Calculated maximum shift of a host atom, outward shift of the neighbours and defect formation energy of point defects in crystals that contain lithium

This page collects maximum shift of a host atom, outward shift of the neighbours and defect formation energy for 21 point defects in crystals that contain lithium. All values come from MACE-MPA-0+D3(BJ) calculations in MACE 0.3.16.

| crystal | crystal structure | defect | max. shift of a host atom (Å) | mean outward shift of neighbours (Å) | defect formation energy (eV) |
|---|---|---|---|---|---|
| NaLiNb2O6 | R3 | Li vacancy, cell of 39 atoms | 0.14 | 0.11 | 4.55 |
| LiNbZnO4 | P4_122 | Zn vacancy, cell of 27 atoms | 0.14 | 0.07 | 5.12 |
| LiBiBr2Cl2 | Cmmm | Br-on-Cl antisite, cell of 24 atoms | 0.12 | 0.11 | 0.33 |
| Li2CuO2 | Immm | O vacancy, cell of 24 atoms | 0.25 | 0.04 | 3.08 |
| LiH2N | I-4 | Li vacancy (13-fold site), cell of 31 atoms | 0.50 | -0.07 | 2.21 |
| Li2Sb2Se3S | Cm | Li-on-S antisite, cell of 32 atoms | 0.97 | 0.11 | 0.89 |
| LiHO | – | O vacancy, sheet, cell of 23 atoms | 1.06 | -1.06 | 4.74 |
| LiAuI4 | P2_1/c | I vacancy (2-fold site), cell of 23 atoms | 0.34 | 0.19 | 1.23 |
| Li4Cd2SiGeO8 | Pm | O vacancy (site 4 of 6), cell of 31 atoms | 0.27 | 0.08 | 4.20 |
| LiBr | I4/mmm | Br vacancy, +2% biaxial strain in the (001) plane, cell of 31 atoms | 0.25 | 0.20 | 3.31 |
| Li3AsO4 | Pmn2_1 | O vacancy (site 3 of 3), cell of 31 atoms | 0.33 | -0.23 | 3.58 |
| Li2AlInS4 | I-4 | Li vacancy (site 2 of 2), cell of 31 atoms | 0.10 | -0.09 | 3.28 |
| Li2TaNbO6 | R3 | Nb-on-Ta antisite, cell of 40 atoms | 0.03 | 0.01 | 1.26 |
| LiCl | Immm | Cl vacancy, −2% biaxial strain in the (110) plane, cell of 31 atoms | 0.20 | 0.19 | -0.93 |
| LiNbO3 | R3c | Nb vacancy, cell of 39 atoms | 0.45 | 0.29 | 15.98 |
| Li4TaAlO6 | Amm2 | Al-on-Li antisite (5-fold site), cell of 36 atoms | 0.29 | -0.19 | 0.16 |
| LiInO2 | I4_1/amd | O vacancy, +1.2% biaxial strain in the (001) plane, cell of 31 atoms | 0.27 | 0.06 | 4.72 |
| LiTa2AgO6 | R3 | Ta vacancy (site 1 of 2), cell of 39 atoms | 0.89 | 0.16 | 13.15 |
| Li3As | P6/mmm | As vacancy, cell of 31 atoms | 0.08 | 0.02 | 3.55 |
| LiH | R-3m | H vacancy, −2.4% biaxial strain in the (111) plane, cell of 53 atoms | 0.08 | 0.08 | 1.49 |
| NaLiTaNbO6 | R3 | Na vacancy, cell of 39 atoms | 0.08 | 0.04 | 3.75 |

In this table, defect formation energy and maximum shift of a host atom show no clear relation. The O vacancy in LiHO and the O vacancy in LiInO2 have nearly the same defect formation energy (4.74 eV and 4.72 eV), but clearly different maximum shifts of a host atom (1.06 Å and 0.27 Å). All defects here carry no charge. We take their energies for atoms exchanged with the pure elements.